The data set covers 10 crystals of space group P-6m2. For each crystal it gives density and volume per atom, calculated with PBEsol using GPAW.

```
crystal    density (g/cm³)  volume per atom (Å³)
Pd4SiGe              10.21                  14.3
TaWMo2As4             8.79                  20.2
Co2AsP                7.45                  12.5
Ge3Pb                 6.54                  27.0
Ti6GaAs               5.78                  15.5
K2Hg2SbP              5.70                  30.7
La2ScAlO6             5.24                  14.1
Rb4PF                 3.36                  32.3
RbKBa6                3.13                  62.9
K3Br2Cl               2.59                  33.4
```

Crystals with a higher density mostly have a smaller volume per atom. TaWMo2As4 and La2ScAlO6 are one exception to this. The density of TaWMo2As4 is higher (8.79 g/cm³ against 5.24 g/cm³). Its volume per atom is larger (20.2 Å³ against 14.1 Å³). The heavier atoms of TaWMo2As4 account for its higher density. Its mean atomic mass is 107 u. The value for La2ScAlO6 is 45 u. This more than offsets the larger volume per atom of TaWMo2As4. The density ranges from 2.59 g/cm³ for K3Br2Cl to 10.21 g/cm³ for Pd4SiGe.